Formation energies across crystals of space group Cm

For 8 crystals of space group Cm we calculated the formation energies with r2SCAN in GPAW, and the table collects those values. Keep in mind that the mean atomic mass comes from the formula, not from the calculations.

| crystal | mean atomic mass (u) | formation energy (eV/atom) |
|---|---|---|
| VCrB2 | 31.1 | −0.644 |
| Au4As5P | 119.3 | −0.038 |
| In3SbAs2 | 102.7 | −0.326 |
| Ta2Nb2N5 | 68.6 | −1.264 |
| Ga7Ge5 | 70.9 | 0.205 |
| CaNbVO6 | 31.1 | −2.951 |
| In6AsN5 | 69.5 | −0.011 |
| KNa3Ag8S6 | 64.6 | −0.545 |

A crystal with a higher formation energy here usually also has a higher mean atomic mass, though it isn't a strict rule. Against the trend, Ga7Ge5 has a higher formation energy than Au4As5P, 0.205 eV/atom against −0.038 eV/atom, and a mean atomic mass that is lower, 70.9 u against 119.3 u. The formation energy spans from −2.951 eV/atom for CaNbVO6 up to 0.205 eV/atom for Ga7Ge5. For the formation energy, the 3 crystals that contain arsenic give a mean of −0.125 eV/atom, and all the others a mean of −1.040 eV/atom.